Calculated maximum shift of a host atom and outward shift of the neighbours for point defects in crystals that contain oxygen

The table below gives maximum shift of a host atom and outward shift of the neighbours for 12 point defects in crystals that contain oxygen, all calculated with PBEsol using VASP 6.6.1.

```
crystal    crystal structure                                                                 defect  max. shift of a host atom (Å)  mean outward shift of neighbours (Å)
CoCO3                   R-3c                                           Co vacancy, cell of 29 atoms                           0.27                                 0.175
TiSnPb2O6               I4mm                                           Pb vacancy, cell of 29 atoms                           0.16                                 0.075
FeSbO3                   R3m                                            O vacancy, cell of 29 atoms                           0.61                                 0.317
ReWO6                 P4/mmm                                           Re vacancy, cell of 31 atoms                           0.22                                 0.055
GeO2                P4_2/mnm  Ge vacancy, −0.5% biaxial strain in the (001) plane, cell of 23 atoms                           0.09                                 0.071
MnO                     R-3m                                            O vacancy, cell of 27 atoms                           0.11                                -0.112
MgZn3O4                 P3m1                             Zn vacancy (site 1 of 3), cell of 31 atoms                           0.35                                 0.188
Ti2NbWO8                Cmmm                    O vacancy (next to 1 Nb and 2 Ti), cell of 23 atoms                           0.36                                 0.318
InBiO3                   R32                                           In vacancy, cell of 29 atoms                           0.45                                 0.327
AlFeAs2O6                R3m                                    As-on-Fe antisite, cell of 40 atoms                           0.10                                 0.043
Y2TaNbO8                  C2                              Y vacancy (site 2 of 2), cell of 23 atoms                           0.28                                 0.151
MgTiAl2O6              P-3m1                                           Mg vacancy, cell of 39 atoms                           0.16                                 0.162
```

The largest maximum shift of a host atom in the table belongs to the O vacancy in FeSbO3 (0.61 Å), the smallest to the Ge vacancy in GeO2 (0.09 Å). Crystals with a larger outward shift of the neighbours mostly have a larger maximum shift of a host atom as well, though not in every case. One case against the trend: for the Ge vacancy in GeO2 the outward shift of the neighbours is 0.071 Å and the maximum shift of a host atom is 0.09 Å, for the O vacancy in MnO the outward shift of the neighbours is -0.112 Å and the maximum shift of a host atom is 0.11 Å. The larger outward shift of the neighbours here comes with the smaller maximum shift of a host atom.